## Computed band gap and effective electron mass of crystals with the half-Heusler structure

I ran r2SCAN calculations in VASP 6.6.1 for 8 crystals with the half-Heusler structure, and the table gives their band gap and effective electron mass.

| crystal | band gap (eV) | electron mass (mₑ) |
|---|---|---|
| BaSrSi | 0.355 | 1.143 |
| LuNiP | 0.631 | 0.635 |
| HfNiGe | 0.678 | 0.641 |
| TiRhAs | 1.044 | 0.618 |
| ZrCoBi | 1.134 | 1.549 |
| TaFeBi | 1.181 | 0.384 |
| ZrCoSb | 1.210 | 1.635 |
| ZrRuTe | 1.368 | 0.433 |

The band gap does not follow the effective electron mass in any clear way here. I split the table into the 3 crystals that contain zirconium and the others. The mean band gap is 1.237 eV in the first group and 0.778 eV in the second. The largest band gap in the table belongs to ZrRuTe (1.368 eV), the smallest to BaSrSi (0.355 eV).